**Summary of computed lattice parameter a and density for crystals of space group P1**

Listed below are the lattice parameter a and density of 6 crystals of space group P1, each computed at the PBE+U level with SIESTA.

| crystal | a (Å) | density (g/cm³) |
|---|---|---|
| CrWMo2O12 | 4.0373 | 4.670 |
| Ge2SnS2O4 | 4.9665 | 3.946 |
| ZrGe2S2O4 | 4.9738 | 3.719 |
| NaLi3VInO6 | 5.0988 | 3.278 |
| TiGe2S2O4 | 5.0211 | 3.252 |
| Na3LiVInO6 | 5.2183 | 3.057 |

A tendency was seen for the lattice parameter a to be smaller in crystals with a higher density. Compared with TiGe2S2O4, NaLi3VInO6 had a higher density (3.278 g/cm³ against 3.252 g/cm³) but a larger lattice parameter a (5.0988 Å against 5.0211 Å), contrary to the trend. The density was highest for CrWMo2O12 (4.670 g/cm³) and lowest for Na3LiVInO6 (3.057 g/cm³).